We calculate the longitudinal speed of sound, shear modulus, transverse speed of sound and Poisson's ratio of 13 crystals of space group Imm2 with MACE-MPA-0 in MACE, and the following table reports the results.

\begin{tabular}{lrrrr}
\hline
crystal & longitudinal speed of sound (km/s) & shear modulus (GPa) & transverse speed of sound (km/s) & Poisson's ratio \\
\hline
ZnCdNiO3 & 4.832 & 22 & 1.95 & 0.40 \\
Na2In2SeO3 & 4.023 & 19 & 2.00 & 0.34 \\
Zn5TeSe2S2 & 4.303 & 25 & 2.26 & 0.31 \\
CoNi2SiGe5 & 5.131 & 41 & 2.44 & 0.35 \\
Mg2Zn2CdS5 & 5.194 & 22 & 2.59 & 0.33 \\
Fe2Ni4Ir3 & 5.264 & 107 & 2.80 & 0.30 \\
Ga3SbP2 & 5.044 & 38 & 2.85 & 0.27 \\
Zr2Si3O10 & 6.328 & 15 & 2.98 & 0.36 \\
SrGe6N8 & 5.410 & 47 & 3.09 & 0.26 \\
CoNi3Rh & 6.073 & 102 & 3.27 & 0.30 \\
Ta2AlRhO8 & 6.372 & 88 & 3.38 & 0.30 \\
HfTi2TaO8 & 6.603 & 83 & 3.46 & 0.31 \\
LuYAl2O6 & 6.568 & 83 & 3.52 & 0.30 \\
\hline
\end{tabular}

Among these crystals, LuYAl2O6 has the highest transverse speed of sound, 3.52 km/s, and ZnCdNiO3 the lowest, 1.95 km/s. The transverse speed of sound and the longitudinal speed of sound largely move together: where the transverse speed of sound is higher, the longitudinal speed of sound is usually higher too.

Compare Ga3SbP2 with Mg2Zn2CdS5. The transverse speed of sound of Ga3SbP2 is higher (2.85 km/s against 2.59 km/s), while its longitudinal speed of sound is lower (5.044 km/s against 5.194 km/s). The 3 crystals that contain zinc have a mean transverse speed of sound of 2.27 km/s, the others one of 2.98 km/s.